For 6 crystals that contain palladium, the orbital moment of the most magnetic element and net spin moment per atom were computed with r2SCAN using the unnamed plane-wave code, and the results are given in the table.

```
crystal,orbital moment of the most magnetic element (μB),net moment per atom (μB)
Mn4Co3Pd (P4/mmm),0.01,2.2
FeNiPd2 (P4/mmm),0.05,1.2
MnInPd2 (Heusler),0.01,1.1
CrPd3 (Cu3Au type),0.04,0.8
Cr2Pd5Pt (I4/mmm),0.06,0.8
CrPdPt2 (P4/mmm),0.06,0.7
```

The largest net spin moment per atom belongs to Mn4Co3Pd (2.2 μB), the smallest to CrPdPt2 (0.7 μB). There is a general tendency for the net spin moment per atom to be smaller when the orbital moment of the most magnetic element is higher.

Against this tendency, the net spin moment per atom of FeNiPd2 is larger than that of MnInPd2, 1.2 μB as opposed to 1.1 μB, even though FeNiPd2 has the higher orbital moment of the most magnetic element of the two (0.05 μB as opposed to 0.01 μB). For the 3 crystals that contain chromium, the mean net spin moment per atom comes to 0.8 μB, whereas the other crystals average 1.5 μB.